Below are the maximum atomic spin moment and maximum gap near the Fermi level of 8 calcium-doped crystals, all calculated in VASP 6.6.1 at the HSE06 level. The crystal structures were relaxed beforehand with r2SCAN.

```
crystal    crystal structure                      defect  max. spin moment of an atom (μB)  max. gap near the Fermi level (eV)
LiLa2FeO6                R-3  Ca-doped, cell of 40 atoms                             2.742                                 2.3
ScAl3O6                   R3  Ca-doped, cell of 40 atoms                             0.146                                 6.4
YGa2InN4                 I-4  Ca-doped, cell of 32 atoms                             0.177                                 1.5
LiNbO3                   R3c  Ca-doped, cell of 40 atoms                             0.709                                 4.3
GaN                 wurtzite  Ca-doped, cell of 36 atoms                             0.165                                 2.6
SrTiO3                I4/mcm  Ca-doped, cell of 40 atoms                             0.235                                 3.2
La2MgMnO6                R-3  Ca-doped, cell of 40 atoms                             2.916                                 3.6
LaNbO4                  C2/c  Ca-doped, cell of 24 atoms                             0.239                                 4.7
```

No clear link between maximum atomic spin moment and maximum gap near the Fermi level appears in these values. The maximum atomic spin moment is largest for Ca-doped La2MgMnO6, at 2.916 μB, and smallest for Ca-doped ScAl3O6, at 0.146 μB.